**Calculated mean nearest-neighbour distance, formation energy and density of crystals that contain titanium**

Below are 11 crystals that contain titanium with their mean nearest-neighbour distance, formation energy and density, calculated with PBE using CP2K.

| crystal | structure | mean nearest-neighbour distance (Å) | formation energy (eV/atom) | density (g/cm³) |
|---|---|---|---|---|
| Ti3Nb3SnSb | R3 | 2.71 | −0.254 | 7.44 |
| TiNbAl6 | C2/m | 2.71 | −0.420 | 3.94 |
| TiNb3Al4Ru8 | R-3m | 2.65 | −0.668 | 8.76 |
| HfTiSi2Ge2 | F222 | 2.65 | −0.427 | 7.26 |
| TiAlIrRu | P4mm | 2.63 | −0.882 | 10.75 |
| Ti2SiGe | P2/m | 2.62 | −0.471 | 5.21 |
| TiGe | P6_3/mmc | 2.54 | −0.149 | 4.59 |
| Ti2SeS | P-6m2 | 2.52 | −1.284 | 5.33 |
| Ba2SrTi3O9 | P4/mmm | 2.16 | −3.109 | 5.58 |
| Ti4Nb4C5 | Cm | 2.14 | −0.712 | 6.19 |
| HfTiPb2O6 | I4mm | 2.07 | −2.449 | 8.96 |

Crystals with a larger mean nearest-neighbour distance tend to have a higher formation energy as well. Compare TiNb3Al4Ru8 and TiGe. The mean nearest-neighbour distance is 2.65 Å for TiNb3Al4Ru8 and 2.54 Å for TiGe, so TiNb3Al4Ru8 has the larger mean nearest-neighbour distance. Still, its formation energy of −0.668 eV/atom is lower than the −0.149 eV/atom of TiGe.

By formation energy, TiGe comes out on top with −0.149 eV/atom and Ba2SrTi3O9 at the bottom with −3.109 eV/atom. Averaged over the 3 crystals that contain germanium, the formation energy is −0.349 eV/atom. For the others it is −1.222 eV/atom. Ba2SrTi3O9 and Ti4Nb4C5 are almost level in mean nearest-neighbour distance, at 2.16 Å and 2.14 Å. In formation energy they are well apart, at −3.109 eV/atom and −0.712 eV/atom.